For 10 films with (100) faces, the mean nearest-neighbour distance and work function were calculated with PBEsol in the unnamed code, and the results are collected in the following table.

| crystal | crystal structure | film | mean nearest-neighbour distance (Å) | work function (eV) |
|---|---|---|---|---|
| FeAs2(100) | Pnnm | 10.5 Å | 2.28 | 4.740 |
| Fe2Ni(100) | C2/m | 12.3 Å | 2.43 | 5.021 |
| Fe2Co3NiPt(100) | – | 10 Å, Pt at the surface | 2.44 | 5.223 |
| MnGaNi2(100) | – | 8 Å, Mn at the surface | 2.44 | 4.573 |
| Al7Ni2Cu9(100) | – | 9 Å, Ni at the surface | 2.44 | 4.574 |
| NiCu5(100) | C2/m | 12.2 Å | 2.48 | 4.984 |
| ZrPtGe2(100) | Pmn2_1 | 6.1 Å | 2.63 | 4.435 |
| Ta4W(100) | I4/m | 3.6 Å | 2.65 | 4.143 |
| InSnBi(100) | I4mm | 5.4 Å | 3.16 | 3.836 |
| K11Ba6Na4Sb9(100) | – | 9 Å, Na at the surface | 3.44 | 2.751 |

Of all entries, the mean nearest-neighbour distance of K11Ba6Na4Sb9(100) is the largest, with 3.44 Å. The mean nearest-neighbour distance of FeAs2(100) is the smallest, with 2.28 Å. Crystals with a larger mean nearest-neighbour distance tend to have a smaller work function. Comparison of Fe2Co3NiPt(100) with FeAs2(100) shows a departure from this pattern. The mean nearest-neighbour distance of Fe2Co3NiPt(100) is larger (2.44 Å compared with 2.28 Å), whereas its work function is larger (5.223 eV compared with 4.740 eV). A similar exception is presented by NiCu5(100) relative to MnGaNi2(100). The mean nearest-neighbour distance of NiCu5(100) is larger (2.48 Å against 2.44 Å), while its work function is larger, with 4.984 eV compared with 4.573 eV.